For 12 crystals of three elements, the table gives the basal-plane product of resistivity and mean free path and basal-plane Drude plasma energy as calculated with LDA in SIESTA. A relaxation with PBEsol provides the crystal structures for these calculations. We take the mean atomic mass from the formula, not from the calculations.

| crystal | structure | basal-plane product of resistivity and mean free path (×10⁻¹⁶ Ω m²) | mean atomic mass (u) | basal-plane Drude plasma energy (eV) |
|---|---|---|---|---|
| NbSiC2 | P-4m2 | 8.908 | 36.3 | 4.980 |
| TaSiC2 | P-4m2 | 9.476 | 58.3 | 5.062 |
| TiTaC2 | R-3m | 9.637 | 63.2 | 6.090 |
| TiWN | P3m1 | 10.471 | 81.9 | 5.286 |
| ZrNbC2 | P4/mmm | 10.652 | 52.0 | 5.732 |
| TaSiC2 | R-3m | 11.751 | 58.3 | 5.507 |
| NbSiC2 | R3m | 14.496 | 36.3 | 3.862 |
| HfWSi | P3m1 | 14.743 | 130.1 | 3.853 |
| WSiGe | I4mm | 48.412 | 94.9 | 2.656 |
| TiWC | P3m1 | 48.934 | 81.2 | 1.608 |
| HfWC | P3m1 | 50.642 | 124.8 | 1.562 |
| MoSiGe | I4mm | 59.426 | 65.6 | 2.162 |

As a rule, where the basal-plane Drude plasma energy is higher, the basal-plane product of resistivity and mean free path is smaller. Compare ZrNbC2 with NbSiC2 (P-4m2): ZrNbC2 has the higher basal-plane Drude plasma energy, 5.732 eV against 4.980 eV, while its basal-plane product of resistivity and mean free path of 10.652 ×10⁻¹⁶ Ω m² is larger than the 8.908 ×10⁻¹⁶ Ω m² of NbSiC2 (P-4m2). The tendency also fails for TaSiC2 (R-3m) and TaSiC2 (P-4m2). TaSiC2 (R-3m) reaches a higher basal-plane Drude plasma energy than TaSiC2 (P-4m2), 5.507 eV against 5.062 eV, and still ends up with a larger basal-plane product of resistivity and mean free path: 11.751 ×10⁻¹⁶ Ω m² compared with 9.476 ×10⁻¹⁶ Ω m². Averaging the basal-plane Drude plasma energy gives 5.553 eV over the 3 crystals that contain tantalum and 3.522 eV over the others. TiTaC2 shows the highest basal-plane Drude plasma energy in the table, at 6.090 eV, while HfWC has the lowest, at 1.562 eV.